Point defects in crystals that contain nitrogen, computed maximum shift of a host atom and outward shift of the neighbours

For 17 point defects in crystals that contain nitrogen, the maximum shift of a host atom and outward shift of the neighbours were calculated in tblite with GFN1-xTB. The results are tabulated here.

```
crystal     crystal structure                                                                               defect  max. shift of a host atom (Å)  mean outward shift of neighbours (Å)
B2PN                      R3m                                                          N vacancy, cell of 27 atoms                           1.66                                  −0.4
Al2In5P5N2               Imm2                                            P vacancy (site 5 of 5), cell of 27 atoms                           0.38                                  −0.3
ZrSi5N8                   I-4                                           Si vacancy (site 1 of 2), cell of 27 atoms                           1.45                                  −0.2
In4P3N                  P-43m                                                          N vacancy, cell of 31 atoms                           0.23                                  −0.2
Al2Ga4As5N                 Pm                                           As vacancy (site 2 of 5), cell of 23 atoms                           0.73                                  −0.1
Si2GeN4                    Pm                                    Si-on-Ge antisite (site 2 of 2), cell of 28 atoms                           0.11                                  −0.1
TiN                 rock salt                                                          N vacancy, cell of 31 atoms                           0.08                                  −0.1
HfTi3N4                  Pmmm                                            N vacancy (site 2 of 3), cell of 31 atoms                           0.18                                  −0.1
Ga3NO3                   R-3m                                                          N vacancy, cell of 27 atoms                           0.32                                  −0.1
TiVCN                     R3m                                                          N vacancy, cell of 27 atoms                           0.12                                   0.0
Ti3CN2                  P-3m1                                                          C vacancy, cell of 23 atoms                           0.02                                   0.0
Si4GeSnN8                 R3m                                  N vacancy (next to 3 Si and 1 Sn), cell of 27 atoms                           0.58                                   0.0
Ti4CN3                   Pmmm                                      C-on-N antisite (site 1 of 2), cell of 32 atoms                           0.04                                   0.0
Ti2CN                    Pmm2                                                    C-on-N antisite, cell of 32 atoms                           0.12                                   0.0
HfTi3CN3                  R3m  N vacancy (site 3 of 3), +4.5% biaxial strain in the (0001) plane, cell of 31 atoms                           0.04                                   0.0
Ti2VCN2                  P3m1                                           N vacancy (next to 6 Ti), cell of 23 atoms                           0.02                                   0.0
ZrTi7N4                  Amm2                                           Ti vacancy (site 3 of 4), cell of 23 atoms                           0.11                                   0.1
```

A larger maximum shift of a host atom mostly goes with a smaller outward shift of the neighbours in this table. Compare the N vacancy in Si4GeSnN8 and the Si-on-Ge antisite in Si2GeN4: maximum shift of a host atom 0.58 Å against 0.11 Å, outward shift of the neighbours 0.0 Å against −0.1 Å. Despite the larger maximum shift of a host atom, the N vacancy in Si4GeSnN8 has the larger outward shift of the neighbours. Mean maximum shift of a host atom: 0.08 Å for the 9 crystals that contain titanium, 0.68 Å for the rest.